## Comparing band gap and surface energy among films with (010) faces

Below, 9 films with (010) faces are compared by their band gap and surface energy, each calculated with PBEsol as implemented in VASP.

```json
[
  {"crystal": "Ti2CoPtSi2(010)", "crystal structure": "P2_1/m", "film": "7.4 Å", "band gap (eV)": 0.00, "surface energy (J/m²)": 2.7},
  {"crystal": "AlCu3(010)", "crystal structure": "P2_1/m", "film": "6.7 Å", "band gap (eV)": 0.00, "surface energy (J/m²)": 1.7},
  {"crystal": "TiNbO4(010)", "crystal structure": "Pnc2", "film": "7.0 Å", "band gap (eV)": 0.00, "surface energy (J/m²)": 1.3},
  {"crystal": "RhWS2O2(010)", "crystal structure": "Cmmm", "film": "8.0 Å", "band gap (eV)": 0.00, "surface energy (J/m²)": 0.7},
  {"crystal": "Fe2SiGe(010)", "crystal structure": "Pmn2_1", "film": "5.5 Å", "band gap (eV)": 0.00, "surface energy (J/m²)": 2.2},
  {"crystal": "AlBAsN(010)", "crystal structure": "Cm", "film": "6.6 Å", "band gap (eV)": 0.93, "surface energy (J/m²)": 1.0},
  {"crystal": "Ga2Se3(010)", "crystal structure": "Cc", "film": "5.8 Å", "band gap (eV)": 1.37, "surface energy (J/m²)": 0.4},
  {"crystal": "ZrO2(010)", "crystal structure": "Pnma", "film": "6.0 Å", "band gap (eV)": 4.84, "surface energy (J/m²)": 0.5},
  {"crystal": "K4NaCl5(010)", "crystal structure": "Immm", "film": "12.3 Å", "band gap (eV)": 4.93, "surface energy (J/m²)": 0.1}
]
```

Broadly, crystals with a larger band gap tend to have a lower surface energy. Still, there are departures from the trend, such as AlBAsN(010) and RhWS2O2(010). Here AlBAsN(010) has the larger band gap, at 0.93 eV against 0.00 eV, while its surface energy is higher, at 1.0 J/m² against 0.7 J/m². The surface energy spans from 0.1 J/m² for K4NaCl5(010) up to 2.7 J/m² for Ti2CoPtSi2(010).